For 20 crystals that contain germanium, the mean nearest-neighbour distance and minimum direct gap given below were calculated with PBE, using GPAW. The mean atomic mass given in the table derives from the formula alone.

| crystal | mean nearest-neighbour distance (Å) | mean atomic mass (u) | minimum direct gap (eV) |
|---|---|---|---|
| GeSnTe2 (Pm) | 2.901 | 111.6 | 0.2 |
| Sr6SiGeO2 (Pmma) | 2.689 | 65.8 | 0.2 |
| GeSnSe2 (Cm) | 2.739 | 87.3 | 0.2 |
| Ge3Sn2Te5 (Cm) | 2.921 | 109.3 | 0.5 |
| SiGe (C2/m) | 2.401 | 50.4 | 0.6 |
| Ge2TeS (Cm) | 2.601 | 76.2 | 0.7 |
| Zr2HfGeO8 (P-4m2) | 2.017 | 46.8 | 1.0 |
| Si2GeS6 (C222) | 2.170 | 35.7 | 1.3 |
| Ti3GeO8 (Immm) | 1.938 | 28.7 | 1.4 |
| CsGeBr2Cl (Cm) | 2.781 | 80.2 | 1.4 |
| In2GeSnO7 (Cm) | 1.912 | 48.5 | 1.6 |
| GeSe2 (I-42d) | 2.402 | 76.9 | 1.7 |
| MgGeN2 (P2_1/c) | 1.929 | 31.2 | 2.3 |
| MgCdGe2O6 (R3) | 1.955 | 37.8 | 2.4 |
| Ti2GePbO6 (I4mm) | 1.953 | 47.2 | 2.5 |
| TiGeO4 (Pnc2) | 1.890 | 30.7 | 2.6 |
| GeC (wurtzite) | 1.995 | 42.3 | 2.7 |
| ZrHfGe2O8 (I-4m2) | 1.837 | 45.2 | 4.0 |
| GeF2 (Pnma) | 1.962 | 36.9 | 4.0 |
| SiGeO4 (Cm) | 1.672 | 27.5 | 4.4 |

The minimum direct gap tends to fall as the mean nearest-neighbour distance rises across the table. Contrary to this tendency, the minimum direct gap of GeC (2.7 eV) is larger than that of In2GeSnO7 (1.6 eV), even though the mean nearest-neighbour distance of GeC (1.995 Å) is larger than that of In2GeSnO7 (1.912 Å). The tendency is also not followed by CsGeBr2Cl relative to SiGe: with a larger mean nearest-neighbour distance (2.781 Å as opposed to 2.401 Å), CsGeBr2Cl has a larger minimum direct gap (1.4 eV as opposed to 0.6 eV).